Calculated density and volume per atom of crystals that contain cadmium

The table below lists the density and volume per atom of 10 crystals that contain cadmium, as calculated with PET-OMAD-S in UPET 0.3.1. Unlike the other quantities, the mean atomic mass is not calculated but derived from the chemical formula.

| crystal | structure | density (g/cm³) | volume per atom (Å³) | mean atomic mass (u) |
|---|---|---|---|---|
| CaLaCd2 | Heusler | 5.95 | 28.19 | 101.0 |
| Mg2CdO3 | I4/mmm | 5.33 | 10.86 | 34.8 |
| Mg5Cd | C2/m | 2.99 | 21.63 | 39.0 |
| RbYCdN2 | P222 | 4.36 | 23.99 | 63.0 |
| MgZn2CdTe4 | Cm | 5.25 | 30.77 | 97.2 |
| Cd5Te3Se2 | Cm | 5.78 | 31.66 | 110.3 |
| MgCd2Te3 | Imm2 | 5.15 | 33.94 | 105.3 |
| Cd2AgCCl | P4/mmm | 7.12 | 17.72 | 76.0 |
| Sc4Zn4Cd2PdPt | Cm | 7.74 | 17.31 | 80.6 |
| CdCu4HgSn2Te8 | Amm2 | 6.40 | 29.62 | 114.1 |

In general, the mean atomic mass increases with the volume per atom, although the correspondence is not strict. Mg5Cd departs from this tendency. Its volume per atom is larger than that of Sc4Zn4Cd2PdPt (21.63 Å³ against 17.31 Å³), yet its mean atomic mass is lower (39.0 u against 80.6 u). The comparison of MgCd2Te3 with CdCu4HgSn2Te8 likewise departs from the trend. Here MgCd2Te3 exhibits the larger volume per atom (33.94 Å³ versus 29.62 Å³), yet its mean atomic mass of 105.3 u is lower than the 114.1 u found for CdCu4HgSn2Te8. The volume per atom ranges from 10.86 Å³ for Mg2CdO3 to 33.94 Å³ for MgCd2Te3.